Calculated with HSE06@PBE in GPAW 26.7.0: gap between filled and empty levels and maximum atomic spin moment of 9 point defects in crystals that contain aluminium. The crystal structures were relaxed beforehand with PBE.

```
crystal     crystal structure                                      defect  gap between filled and empty levels (eV)  max. spin moment of an atom (μB)
Al2P3H3O9              P6_3/m                   N-doped, cell of 34 atoms                                      2.87                              0.28
AlGaO3                     Cm                                     8.33% N                                      2.86                              0.30
AlInO3                   Imma                                     16.7% N                                      2.18                              0.29
AlGa3O6                    R3                                     16.7% N                                      2.04                              0.28
Sr4TaAlO8                C2/m                                     12.5% N                                      2.04                              0.25
AlGaB4N6                 P3m1                  Pb-doped, cell of 48 atoms                                      1.35                              0.17
Al2Ga3InN6               P3m1            N interstitial, cell of 37 atoms                                      1.18                              0.22
GaAlN2                   P3m1           Al interstitial, cell of 37 atoms                                      0.98                              0.15
AlGaInN3                 Pmm2  In vacancy (site 2 of 2), cell of 23 atoms                                      0.79                              0.25
```

2.87 eV for N-doped Al2P3H3O9 is the largest gap between filled and empty levels listed. The smallest is 0.79 eV, for the In vacancy in AlGaInN3. Sorting by gap between filled and empty levels brings out a trend. A larger gap between filled and empty levels generally means a larger maximum atomic spin moment. Pb-doped AlGaB4N6 and the In vacancy in AlGaInN3 go against this. Pb-doped AlGaB4N6 has the larger gap between filled and empty levels (1.35 eV against 0.79 eV), yet its maximum atomic spin moment is smaller: 0.17 μB against 0.25 μB. Split the table into the 5 crystals that contain oxygen and the rest. The mean gap between filled and empty levels is 2.40 eV in the first group and 1.07 eV in the second.